For this table we took 15 crystals of space group Pma2 and ran PBEsol calculations in VASP to get their formation energy and band gap. Unlike the other columns, the mean atomic mass needed no calculation, since the formula fixed it.

```
crystal        formation energy (eV/atom)  mean atomic mass (u)  band gap (eV)
HfZnCd                            -0.0440                 118.8          0.000
MnPtTeSe                          -0.1135                 114.1          0.000
Fe2CoPdB2                         -0.2077                  49.8          0.000
Fe2CoPtB2                         -0.2374                  64.6          0.000
Fe2CoNiB2                         -0.3177                  41.8          0.000
Sc2TaNbFe2Ru2                     -0.3774                  84.7          0.000
YNiIr                             -0.6543                 113.3          0.000
CuBiO2                            -0.7520                  76.1          0.937
KAgH2O2                           -0.9283                  30.2          1.186
NaAgH2O2                          -0.9393                  27.5          1.339
LiAgH2O2                          -1.0283                  24.8          1.629
La2CuAuSe4                        -1.3040                 106.8          0.960
La2CuAgSe4                        -1.3053                  95.6          0.953
BaPbO2                            -1.9338                  94.1          1.712
SrPbO2                            -1.9748                  81.7          1.143
```

We saw formation energy run against band gap in the main, so that a larger band gap usually went with a lower formation energy. KAgH2O2 and La2CuAgSe4 were among the cases that broke the trend. With 1.186 eV, KAgH2O2 had a band gap that was larger than the 0.953 eV of La2CuAgSe4, and still its formation energy of -0.9283 eV/atom was higher than the -1.3053 eV/atom of La2CuAgSe4. LiAgH2O2 and SrPbO2 broke the pattern too: LiAgH2O2 had the larger band gap, 1.629 eV against 1.143 eV, yet its formation energy was higher, -1.0283 eV/atom against -1.9748 eV/atom. In the series LiAgH2O2 1.629 eV, NaAgH2O2 1.339 eV, KAgH2O2 1.186 eV, where only one element changed down a group, the band gap went down each time.